Computed band gaps for crystals that contain indium

For 7 crystals that contain indium, the table gives band gaps as calculated with PW91 in GPAW. The crystal structures were relaxed beforehand with another method, PBEsol. Unlike the other columns, the mean atomic mass comes from the formula, not from the calculations.

```
crystal              mean atomic mass (u)  band gap (eV)
In2SbP (R3m)                        95.59           0.00
CrIn2O6 (P-31m)                     41.96           0.49
GaInCdO4 (R3m)                      51.56           0.76
GaInSbP (Pmm2)                      84.32           0.00
In2AsN (Pm)                         79.64           0.00
Zn3Al2GaIn3O12 (Cm)                 40.77           1.69
InCuO2 (P6_3/mmc)                   52.59           0.40
```

On average, the band gap is 0.83 eV for the 4 crystals that contain oxygen and 0.00 eV for the others. Crystals with a larger band gap mostly have a lower mean atomic mass, though not without exceptions. Against the trend, the mean atomic mass of GaInCdO4 (51.56 u) is higher than that of CrIn2O6 (41.96 u), even though the band gap of GaInCdO4 is larger, 0.76 eV against 0.49 eV.